**Crystals of space group R3: maximum atomic spin moment and density**

The following table gives maximum atomic spin moment and density for 6 crystals of space group R3. Each value is a calculated one. The method is rVV10, and the program is VASP 6.6.1.

<table>
<tr><th>crystal</th><th>max. spin moment of an atom (μB)</th><th>density (g/cm³)</th></tr>
<tr><td>TiGaCl6</td><td>0.69</td><td>2.89</td></tr>
<tr><td>Cr2SiGeS6</td><td>2.88</td><td>3.37</td></tr>
<tr><td>TiAlI6</td><td>0.79</td><td>4.82</td></tr>
<tr><td>Cr2SiGeSe6</td><td>2.96</td><td>4.90</td></tr>
<tr><td>TiFeI6</td><td>3.38</td><td>5.15</td></tr>
<tr><td>Cr2SiGeTe6</td><td>3.03</td><td>5.58</td></tr>
</table>

Crystals with a higher density mostly have a larger maximum atomic spin moment as well. TiAlI6 and Cr2SiGeS6 go against this trend. TiAlI6 has the higher density of the two, 4.82 g/cm³ against 3.37 g/cm³. Yet its maximum atomic spin moment is smaller: 0.79 μB against 2.88 μB. The density ranges from 2.89 g/cm³ for TiGaCl6 to 5.58 g/cm³ for Cr2SiGeTe6. With 4.82 g/cm³ and 4.90 g/cm³, TiAlI6 and Cr2SiGeSe6 hardly differ in density. In maximum atomic spin moment they clearly do, with 0.79 μB and 2.96 μB.